The table below lists the distance to the site's neighbours and substitution energy of 8 sulfur-doped crystals. All values were calculated with r2SCAN+D3(BJ) in VASP 6.6.1.

\begin{tabular}{lrrrr}
\hline
crystal & crystal structure & defect & mean distance to neighbours (Å) & substitution energy (eV) \\
\hline
ZrHf3Se8 & P2/m & S-doped, cell of 24 atoms & 2.54 & -0.479 \\
GaTe & P6\_3/mmc & S-doped, cell of 32 atoms & 2.40 & -0.479 \\
HfTiSe4 & P-3m1 & S-doped, cell of 24 atoms & 2.44 & -0.332 \\
SnSe2 & CdI2 type & S-doped, cell of 27 atoms & 2.60 & -0.173 \\
Bi2Te3 & R-3m & S-doped, cell of 35 atoms & 2.76 & -0.115 \\
BiSbTeSe2 & Cm & S-doped, cell of 30 atoms & 2.73 & 0.013 \\
ZrCl3 & P6\_3/mcm & S-doped, cell of 24 atoms & 2.43 & 0.334 \\
H6C6Br3N & P2\_1/m & S-doped, cell of 32 atoms & 1.70 & 1.272 \\
\hline
\end{tabular}

If the table is split into the 4 crystals that contain selenium and the others, the mean substitution energy is -0.243 eV for the first group and 0.253 eV for the second. The distance to the site's neighbours does not follow the substitution energy in any obvious way here.

Each defect is neutral, and its energy is computed for atoms exchanged with the pure elements.